Computed values of interlayer binding energy and band gap for sheets that contain sulfur

The table lists the interlayer binding energy and band gap of 7 sheets that contain sulfur, calculated with PBE+D3(BJ) in Quantum ESPRESSO.

```
crystal                       form  binding energy of the two layers (J/m²)  band gap (eV)
B2TeS2       turned 180°, S over B                                     0.41          0.000
BiSbS3       turned 180°, S over S                                     0.20          0.764
BeSiCS         parallel, S over Be                                     0.49          0.168
Ga2SeS      turned 180°, S over Se                                     0.20          1.808
InS      parallel, S over a hollow                                     0.29          1.384
GaInS2         parallel, S over In                                     0.29          1.419
GeSeS       turned 180°, S over Ge                                     0.36          0.000
```

Where the band gap is larger, the interlayer binding energy is mostly lower. Although GaInS2 has a larger band gap than BiSbS3 (1.419 eV and 0.764 eV), its interlayer binding energy of 0.29 J/m² is higher than the 0.20 J/m² of BiSbS3.